The table below lists the band gaps of 10 crystals that contain yttrium, as calculated with WC in GPAW. Before the calculations, the structures were relaxed with r2SCAN. Unlike the other columns, the mean atomic mass is determined by the formula alone and was not calculated.

| crystal | structure | mean atomic mass (u) | band gap (eV) |
|---|---|---|---|
| La5YTa2O14 | C2/m | 62.2 | 3.35 |
| Y2ScAg3O6 | C2/m | 53.5 | 2.31 |
| YGaIn2O6 | P-6m2 | 48.4 | 1.41 |
| Y3TiO6 | P-62m | 41.1 | 0.00 |
| SrYFe2O5 | P4/mmm | 40.9 | 0.00 |
| YNbSiGeO8 | I-4m2 | 34.2 | 2.83 |
| YSc2AlN4 | Cm | 32.7 | 0.36 |
| YScAl2O6 | Imm2 | 28.4 | 3.73 |
| Y2C3N6 | C2/m | 27.1 | 2.37 |
| YAl5N6 | P-3m1 | 25.7 | 0.21 |

The mean atomic mass and the band gap show no evident connection across these crystals.

Such calculations leave open whether every crystal listed can be made. Some exist only on paper.